### Crystals that contain arsenic compared by formation energy, bulk modulus, mean nearest-neighbour distance and density

Below are formation energy, bulk modulus, mean nearest-neighbour distance and density for 11 crystals that contain arsenic. All values come from PET-OMat-S+D3(BJ) calculations run in UPET 0.3.1.

```
crystal        structure  formation energy (eV/atom)  bulk modulus (GPa)  mean nearest-neighbour distance (Å)  density (g/cm³)
Ca3Ag3As2P            P3                      −0.812               70.30                                 2.77            5.711
Al3AsP2             Imm2                      −0.520               83.18                                 2.37            2.865
Al4GaIn3As2P6         Pm                      −0.347               73.48                                 2.42            3.915
Cd2AsBr              R3m                      −0.332               28.45                                 2.65            5.102
AlGa2As3              Cm                      −0.330               68.74                                 2.46            4.730
AlGaInAs3             Pm                      −0.272               63.48                                 2.49            4.901
AlIn4AsP4             Cm                      −0.246               66.05                                 2.48            4.574
In4CuAgAs2Te4       C222                      −0.182               48.66                                 2.62            5.855
SbAsSe3             Pnma                      −0.178               28.24                                 2.56            5.744
Ga5Sb4As             I-4                      −0.121               53.22                                 2.56            5.494
B4Sb2AsP           I-42m                       0.156              119.18                                 2.06            5.432
```

B4Sb2AsP has the highest bulk modulus in the table (119.18 GPa), and SbAsSe3 has the lowest bulk modulus (28.24 GPa). Crystals with higher bulk moduli mostly have smaller mean nearest-neighbour distances. Ca3Ag3As2P and SbAsSe3 go against this. Ca3Ag3As2P has the higher bulk modulus (70.30 GPa against 28.24 GPa), yet its mean nearest-neighbour distance, 2.77 Å, is larger than that of SbAsSe3, 2.56 Å. Crystals that contain phosphorus, 5 in number, average 82.44 GPa in bulk modulus, compared with 48.46 GPa for the rest.